Density of states near the Fermi level and Fermi velocity of crystals that contain lanthanum

FLEUR calculations with PBE provided the density of states near the Fermi level and Fermi velocity of the 6 crystals that contain lanthanum in the table. The crystal structures were relaxed beforehand with r2SCAN, a different method from the one used for these values. The mean atomic mass given in the table derives from the formula alone.

```
crystal  structure  mean atomic mass (u)  DOS within 0.2 eV of the Fermi level (states/eV per atom)  mean Fermi velocity (×10⁵ m/s)
LaI2      fluorite                 130.9                                                       1.99                           1.340
LaHg     CsCl type                 169.8                                                       1.43                           3.275
LaN2      fluorite                  55.6                                                       1.44                           3.000
LaH2      fluorite                  47.0                                                       0.33                           4.944
LaMg     CsCl type                  81.6                                                       1.07                           3.351
LaZn     CsCl type                 102.1                                                       1.07                           3.963
```

The table shows a tendency for the density of states near the Fermi level and the Fermi velocity to vary in opposite directions. The Fermi velocity is highest for LaH2, at 4.944 ×10⁵ m/s, and lowest for LaI2, at 1.340 ×10⁵ m/s.